# Calculated mean nearest-neighbour distance, density and formation energy for crystals that contain scandium

For 10 crystals that contain scandium, the table gives the mean nearest-neighbour distance, density and formation energy as calculated with PET-OMat-S+D3(BJ). The calculations were run in UPET. The mean atomic mass in the table is not a result of the calculations. It follows directly from the formula.

| crystal | structure | mean nearest-neighbour distance (Å) | density (g/cm³) | formation energy (eV/atom) | mean atomic mass (u) |
|---|---|---|---|---|---|
| ScN | P6_3/mmc | 2.14 | 3.68 | −1.98 | 29.5 |
| LaScSe3 | Pnma | 2.72 | 5.58 | −1.92 | 84.2 |
| YSc5GaN7 | Cm | 2.20 | 4.96 | −1.78 | 34.4 |
| Sc6AlInN8 | Pm | 2.19 | 4.91 | −1.71 | 32.7 |
| Y2ScAlN4 | C2/m | 2.24 | 5.25 | −1.68 | 38.2 |
| Sc4Al2GaN7 | R3m | 2.14 | 4.70 | −1.59 | 28.7 |
| Sc2GaN3 | Immm | 2.17 | 5.19 | −1.44 | 33.6 |
| YScInN3 | Cmcm | 2.28 | 6.27 | −1.27 | 48.5 |
| YScInN3 | Cmmm | 2.29 | 6.25 | −1.26 | 48.5 |
| ScInN2 | R-3m | 2.27 | 6.52 | −0.97 | 46.9 |

There is a general tendency for the mean atomic mass and the mean nearest-neighbour distance to rise together, though not in every case. This does not hold for Sc2GaN3 and Sc6AlInN8. Although Sc2GaN3 has a higher mean atomic mass, 33.6 u against 32.7 u, its mean nearest-neighbour distance of 2.17 Å is smaller than the 2.19 Å of Sc6AlInN8.